Values of density of states near the Fermi level and volume per atom in crystals that contain molybdenum

For 10 crystals that contain molybdenum, we calculated the density of states near the Fermi level and volume per atom with LDA, using VASP. The results are collected in the table below. The mean atomic mass listed alongside is simply derived from each formula.

```
crystal    structure  mean atomic mass (u)  DOS within 0.2 eV of the Fermi level (states/eV per atom)  volume per atom (Å³)
Rh5Mo          P-62m                101.75                                                      1.089                13.485
TiMo3N4        P-3m1                 48.97                                                      0.408                 9.581
WMoSiN          Pmm2                 80.47                                                      0.412                12.470
WMoN2       P6_3/mmc                 76.95                                                      0.339                 9.787
Al6CuIrMo       I4mm                 57.07                                                      0.408                16.584
Pt5Mo          P-62m                178.56                                                      1.171                14.829
AgPtW3Mo3       Pmmm                142.79                                                      0.652                15.108
Ni4Mo           I4/m                 66.14                                                      0.987                10.934
MoAs          I4_1md                 85.44                                                      0.693                15.689
WMoSi4          Cmmm                 65.36                                                      0.082                13.197
```

The density of states near the Fermi level ranges from 0.082 states/eV per atom for WMoSi4 to 1.171 states/eV per atom for Pt5Mo. As a rule, though not a strict one, the mean atomic mass increases along with the density of states near the Fermi level. Compare TiMo3N4 and WMoSi4. TiMo3N4 has the higher density of states near the Fermi level, 0.408 states/eV per atom against 0.082 states/eV per atom, yet the mean atomic mass of TiMo3N4, at 48.97 u, is lower than the 65.36 u of WMoSi4. Ni4Mo and WMoSiN form a further exception. At 0.987 states/eV per atom, Ni4Mo has a higher density of states near the Fermi level than WMoSiN, which reaches 0.412 states/eV per atom. Its mean atomic mass, however, is lower than that of WMoSiN, with 66.14 u against 80.47 u. Volumes calculated with LDA tend to be slightly smaller than measured ones, which makes the densities slightly too high.